### Computed effective electron mass and Debye temperature for a set of crystals that contain zinc

Calculations with PBE in SIESTA 5.4.2 provide the effective electron mass and Debye temperature of 15 crystals that contain zinc, which are set out in the table below.

| crystal | structure | electron mass (mₑ) | elastic Debye temperature (K) |
|---|---|---|---|
| ZnHgS2 | P3m1 | 0.1 | 221.28 |
| Zn4CdSe4S | R3m | 0.1 | 234.05 |
| MgZnAl4Se8 | F-43m | 0.1 | 304.85 |
| Zn4TeSeS2 | P3m1 | 0.1 | 260.97 |
| ZnO | zinc blende | 0.1 | 320.64 |
| Zn4SeS3 | P-43m | 0.2 | 307.38 |
| Zn4CdS5 | I-4m2 | 0.2 | 308.34 |
| MgZn2CdS4 | P3m1 | 0.2 | 279.78 |
| MgZnSe2 | R-3m | 0.2 | 352.28 |
| MgZnO2 | R-3m | 0.3 | 677.67 |
| MgZnO2 | P3m1 | 0.3 | 448.39 |
| MgZnAl4O8 | F-43m | 0.3 | 759.58 |
| ZnGeN2 | R-3m | 0.4 | 616.84 |
| MgZnRh4O8 | F-43m | 0.6 | 415.85 |
| NaZn2TlF6 | Pmm2 | 0.6 | 311.83 |

As a rough tendency, rather than a strict rule, the effective electron mass is larger for those crystals whose Debye temperature is higher. The comparison between ZnO and MgZn2CdS4 does not fit this picture. The Debye temperature of ZnO is 320.64 K, higher than the 279.78 K of MgZn2CdS4, but the effective electron mass of ZnO is smaller, at 0.1 mₑ compared with 0.2 mₑ.